Results for crystals of three elements: longitudinal speed of sound, Poisson's ratio, Debye temperature and density

Each of the 7 crystals of three elements in the table was calculated with PET-OMAD-S in UPET, and the rows give the resulting longitudinal speed of sound, Poisson's ratio, Debye temperature and density.

```json
[
  {"crystal": "Li3HF2 (C2/c)", "longitudinal speed of sound (km/s)": 7.9, "Poisson's ratio": 0.14, "elastic Debye temperature (K)": 838, "density (g/cm³)": 2.1},
  {"crystal": "Be4CdS5 (R3m)", "longitudinal speed of sound (km/s)": 6.7, "Poisson's ratio": 0.27, "elastic Debye temperature (K)": 494, "density (g/cm³)": 3.2},
  {"crystal": "NaAgCl2 (P-3m1)", "longitudinal speed of sound (km/s)": 3.6, "Poisson's ratio": 0.35, "elastic Debye temperature (K)": 209, "density (g/cm³)": 4.0},
  {"crystal": "LiZnN (half-Heusler)", "longitudinal speed of sound (km/s)": 7.0, "Poisson's ratio": 0.20, "elastic Debye temperature (K)": 664, "density (g/cm³)": 5.0},
  {"crystal": "HfSi2C3 (Cmc2_1)", "longitudinal speed of sound (km/s)": 7.0, "Poisson's ratio": 0.30, "elastic Debye temperature (K)": 547, "density (g/cm³)": 6.4},
  {"crystal": "HgCdTe2 (P6_3mc)", "longitudinal speed of sound (km/s)": 2.8, "Poisson's ratio": 0.38, "elastic Debye temperature (K)": 126, "density (g/cm³)": 6.8},
  {"crystal": "HfSiO4 (I4_1/amd)", "longitudinal speed of sound (km/s)": 7.2, "Poisson's ratio": 0.29, "elastic Debye temperature (K)": 591, "density (g/cm³)": 7.0}
]
```

Of all crystals in the table, HgCdTe2 has the highest Poisson's ratio, at 0.38, and Li3HF2 the lowest, at 0.14. In most pairs of crystals, the one with the higher Poisson's ratio has the lower Debye temperature. The Poisson's ratio of HfSi2C3 is higher than that of Be4CdS5, 0.30 compared with 0.27, and still its Debye temperature is higher: 547 K for HfSi2C3, 494 K for Be4CdS5.